# Tabulated net spin moment per atom and orbital moment of the most magnetic element of crystals of space group P4/mmm

Calculations with PBEsol in the unnamed plane-wave code provided the net spin moment per atom and orbital moment of the most magnetic element of 8 crystals of space group P4/mmm, which are listed in the table below.

| crystal | net moment per atom (μB) | orbital moment of the most magnetic element (μB) |
|---|---|---|
| Mn4Co3Pd | 2.1 | 0.0126 |
| Mn4Co3Ni | 2.1 | 0.0134 |
| Mn4FeCo3 | 1.9 | 0.0167 |
| Mn4Co3Pt | 2.1 | 0.0196 |
| ZnFe2Co4Si | 1.2 | 0.0481 |
| CoNiPt4 | 0.7 | 0.0484 |
| CrPdPt2 | 0.6 | 0.0599 |
| MnIr | 0.0 | 0.0601 |

For most pairs of crystals, the one with the larger net spin moment per atom has the lower orbital moment of the most magnetic element. The comparison of Mn4Co3Pt with Mn4FeCo3 departs from the trend: the net spin moment per atom is 2.1 μB for Mn4Co3Pt and 1.9 μB for Mn4FeCo3, but the orbital moment of the most magnetic element is 0.0196 μB and 0.0167 μB, so Mn4Co3Pt has the higher value. Splitting the table by whether the crystals contain manganese gives a mean orbital moment of the most magnetic element of 0.0245 μB for those 5 and 0.0521 μB for the rest. Along Mn4Co3Ni 0.0134 μB, Mn4Co3Pd 0.0126 μB, Mn4Co3Pt 0.0196 μB, where only one element changes down its group, the orbital moment of the most magnetic element follows no single direction. The highest orbital moment of the most magnetic element in the table belongs to MnIr (0.0601 μB), the lowest to Mn4Co3Pd (0.0126 μB).